Using GPAW with PBEsol, I obtained maximum atomic spin moment and degree of spin polarisation near the Fermi level for 12 crystals that contain aluminium. These are listed in the table.

```
crystal        structure  max. spin moment of an atom (μB)  degree of spin polarisation (%)
LuTiAl2O6         P4/mmm                               0.9                              100
Al2Co3Ni3          P-6m2                               1.2                               75
Mn2AlW           Heusler                               0.6                               61
AlFeCo2          Heusler                               2.7                               57
Mn4AlPd2Bi            Cm                               3.3                               46
AlCo2Ni           P2_1/m                               1.3                               36
AlCoCu              Imma                               1.0                               28
Ti2MnAl2FePd2      P-4m2                               1.0                               26
Al2Fe5              R-3m                               2.3                               20
AlGaCoPd            P4mm                               0.5                               13
TiNbAl3Co           Amm2                               0.6                               10
Al2Fe3Mo3           R-3m                               1.9                                8
```

I find the largest maximum atomic spin moment for Mn4AlPd2Bi (3.3 μB) and the smallest for AlGaCoPd (0.5 μB). No clear connection between the maximum atomic spin moment and the degree of spin polarisation near the Fermi level shows up in these results. The 3 crystals that contain titanium have a mean maximum atomic spin moment of 0.8 μB. The others have a mean of 1.6 μB.